Each row of the table is one of 9 crystals of space group C2/m, with its formation energy and effective electron mass as obtained from LDA calculations in VASP 6.6.1.

<table>
<tr><th>crystal</th><th>formation energy (eV/atom)</th><th>electron mass (mₑ)</th></tr>
<tr><td>ScGaInN3</td><td>−0.8289</td><td>0.20</td></tr>
<tr><td>Si3SnO8</td><td>−2.7950</td><td>0.40</td></tr>
<tr><td>Ca2Mg4Te3S3</td><td>−1.3870</td><td>0.41</td></tr>
<tr><td>ZrSiGe2O8</td><td>−2.7054</td><td>0.44</td></tr>
<tr><td>Ba4ZrSnO8</td><td>−3.1025</td><td>0.49</td></tr>
<tr><td>Li5CuCl6</td><td>−1.7518</td><td>0.51</td></tr>
<tr><td>Li5AgCl6</td><td>−1.7616</td><td>0.53</td></tr>
<tr><td>Li5AuCl6</td><td>−1.6642</td><td>0.90</td></tr>
<tr><td>VCd2AsO7</td><td>−1.8794</td><td>1.91</td></tr>
</table>

There is no clear connection here between the effective electron mass and the formation energy.